# Table of effective hole mass, energy above the bulk and effective electron mass for sheets that contain tellurium

The table lists effective hole mass, energy above the bulk and effective electron mass for 7 sheets that contain tellurium. All values were calculated at the PBE+D3(BJ) level with VASP 6.6.1.

| crystal | form | hole mass (mₑ) | energy above the bulk (J/m²) | electron mass (mₑ) |
|---|---|---|---|---|
| InTeI | single layer | 0.790 | 0.267 | 1.58 |
| MnBi2Te4 | single layer | 0.421 | 0.448 | 0.71 |
| CrSiTe3 | single layer | 0.257 | 0.433 | 0.60 |
| BiTeI | single layer | 0.788 | 0.302 | 0.19 |
| SnSb2Te2Se2 | single layer | 0.210 | 0.485 | 0.16 |
| Bi2Sb2Te4SeS | 2 layers | 0.428 | 0.484 | 0.11 |
| Bi2Sb4Te9 | 2 layers | 0.288 | 0.459 | 0.09 |

In this table, the effective electron mass tends to drop as the energy above the bulk rises. The tendency does not hold for MnBi2Te4 compared with BiTeI. MnBi2Te4 has the higher energy above the bulk, 0.448 J/m² against 0.302 J/m². Its effective electron mass of 0.71 mₑ is still larger than the 0.19 mₑ of BiTeI. Another exception is SnSb2Te2Se2 compared with Bi2Sb4Te9. The higher energy above the bulk belongs to SnSb2Te2Se2, with 0.485 J/m² versus 0.459 J/m² for Bi2Sb4Te9. The effective electron mass of SnSb2Te2Se2 is still larger, at 0.16 mₑ versus 0.09 mₑ for Bi2Sb4Te9. The highest energy above the bulk in the table belongs to SnSb2Te2Se2, at 0.485 J/m². The lowest belongs to InTeI, at 0.267 J/m².